Here we look at 11 crystals of space group P6_3/mmc. For each one, the table gives the minimum optical phonon frequency and density as calculated with PBE using Quantum ESPRESSO 7.5.

```
crystal  min. optical phonon at Γ (cm⁻¹)  density (g/cm³)
CsMgCl3                             27.1             2.90
MgO                                285.6             2.94
KZnP                                55.6             3.03
AlN                                182.1             3.40
Ba3BiAs                            -31.2             5.29
BaMnO3                             -33.3             5.66
GaN                               -353.9             5.96
YAuO2                               31.1             7.83
AlAuO2                              56.5             9.23
Hf2S                                76.7            11.02
WMoN2                               95.7            12.54
```

A quick scan shows that the density ranges from 2.90 g/cm³ for CsMgCl3 up to 12.54 g/cm³ for WMoN2. Next, look at minimum optical phonon frequency against density. Here the values do not follow any clear pattern. Even with almost the same minimum optical phonon frequency, 55.6 cm⁻¹ for KZnP and 56.5 cm⁻¹ for AlAuO2, these two crystals differ clearly in density, at 3.03 g/cm³ and 9.23 g/cm³. As a beginner, you may be surprised to see negative phonon frequencies in this table. They are how imaginary frequencies are written, and they show that the structure is not stable in this form.